## Computed values of band gaps across crystals of space group I-42m

Calculations with evGW0@PBEsol in VASP 6.6.1 were carried out for 9 crystals of space group I-42m. The table gives the resulting band gaps. The geometries were taken from an earlier relaxation carried out with r2SCAN. Mean atomic masses are included for reference. They follow from the formula and are not outputs of the calculations. It should be borne in mind that these calculations do not show whether every crystal listed can be made. Some are known only as hypothetical structures.

| crystal | mean atomic mass (u) | band gap (eV) |
|---|---|---|
| Zn2AlAgSe4 | 73 | 2.3 |
| MgCd3S4 | 61 | 2.8 |
| Zn2AlAgS4 | 49 | 3.2 |
| ZnGa2GeN4 | 42 | 3.1 |
| HfSn3O8 | 55 | 3.3 |
| ZnGa2SnN4 | 47 | 1.8 |
| Hf3SnO8 | 65 | 5.6 |
| ZnGa2SiN4 | 36 | 4.2 |
| HfZnGa2N4 | 55 | 3.4 |

For the crystals listed, the band gap gives no reliable indication of the mean atomic mass. Along the series ZnGa2SiN4 4.2 eV, ZnGa2GeN4 3.1 eV, ZnGa2SnN4 1.8 eV, in which a single element is exchanged for the one below it in its group, the band gap becomes smaller at each step. Among the crystals in the table, 3 contain hafnium. Their mean band gap is 4.1 eV, while that of the rest is 2.9 eV.